The table lists the change in volume per atom, distance to the site's neighbours and substitution energy of 9 titanium-doped crystals, calculated with PET-MAD-S 1.6 in UPET.

```
crystal     crystal structure                                                                defect  change in volume (%)  mean distance to neighbours (Å)  substitution energy (eV)
Ta2C                CdI2 type                                            Ti-doped, cell of 27 atoms                 -0.30                           2.1637                      -0.2
Ta2NbC3                  Immm                                            Ti-doped, cell of 30 atoms                 -0.73                           2.2068                      -1.0
TaNbC2                     Cm                                            Ti-doped, cell of 24 atoms                 -1.01                           2.2130                      -1.0
TaN                   WC type                                            Ti-doped, cell of 36 atoms                 -0.58                           2.2263                      -1.6
Ta3CN2                    R32                                            Ti-doped, cell of 24 atoms                 -0.81                           2.2320                      -0.5
ZrVN2                   P-3m1  Ti-doped, −4.5% biaxial strain in the (0001) plane, cell of 36 atoms                 -0.71                           2.2244                      -1.1
ZrTaC2                   R-3m                                            Ti-doped, cell of 28 atoms                 -0.56                           2.2380                      -0.7
Ta2NbSiC2                I4mm                                            Ti-doped, cell of 30 atoms                 -0.50                           2.1548                      -0.7
Ta2Nb2AsP3                 C2                                            Ti-doped, cell of 32 atoms                 -0.21                           2.5427                      -0.7
```

- The largest distance to the site's neighbours belongs to Ti-doped Ta2Nb2AsP3 (2.5427 Å), the smallest to Ti-doped Ta2NbSiC2 (2.1548 Å).
- In this table, the distance to the site's neighbours and the change in volume per atom show no clear relation.
- Ti-doped TaNbC2 and Ti-doped TaN have nearly the same distance to the site's neighbours (2.2130 Å and 2.2263 Å) but clearly different values of the change in volume per atom (-1.01 % and -0.58 %).
- The 6 crystals that contain carbon have a mean distance to the site's neighbours of 2.2014 Å, the others a mean of 2.3311 Å.

The defect energies refer to neutral defects, with atoms exchanged with the pure elements.